Band gaps in a set of crystals of space group Pmmn

Here are 7 crystals of space group Pmmn. The columns show band gaps. These are calculated values. The method is r2SCAN, and the program is VASP. The crystal structures were relaxed beforehand with PBE. The atomic mass column needs no calculation. The formula fixes it.

| crystal | band gap (eV) | mean atomic mass (u) |
|---|---|---|
| ZrHfO4 | 4.73 | 56 |
| ZrHfS4 | 1.16 | 66 |
| GePbTeS | 0.67 | 110 |
| ZrHfSe4 | 0.63 | 98 |
| NbNi3 | 0.00 | 67 |
| ZrVN2 | 0.00 | 43 |
| AlAg | 0.00 | 67 |

Consider ZrHfO4 4.73 eV, ZrHfS4 1.16 eV, ZrHfSe4 0.63 eV. One element is replaced by the next in its group. The band gap goes down each time. In this set, the band gap does not follow the mean atomic mass in any clear way.